**Computed elastic constant C11, estimated Vickers hardness and elastic constant C12 for crystals of space group P3m1**

Listed below are 7 crystals of space group P3m1 together with their elastic constant C11, estimated Vickers hardness and elastic constant C12. These quantities were computed at the PBE level, and GPAW was used for all calculations.

```
crystal   C11 (GPa)  estimated Vickers hardness (GPa)  C12 (GPa)
Al2InSb3         84                              3.89       28.6
Al2InAs3        112                              5.17       38.0
Al2InP3         136                              6.14       47.1
Al3As2P         136                              6.33       45.2
Si7Ge5          162                              8.44       42.5
Ga2BP3          164                              8.88       52.7
SiC             490                             27.81      100.8
```

A tendency for the elastic constant C11 to be higher in crystals whose estimated Vickers hardness is higher can be seen in the table. Averaged over the 4 crystals that contain aluminium, the estimated Vickers hardness is 5.38 GPa. For the rest of the table, the average is 15.04 GPa. The estimated Vickers hardness falls consistently along the series Al2InP3 6.14 GPa, Al2InAs3 5.17 GPa, Al2InSb3 3.89 GPa, in which one element is exchanged for the one below it in the same group. The lowest estimated Vickers hardness is obtained for Al2InSb3, with 3.89 GPa, and the highest for SiC, with 27.81 GPa.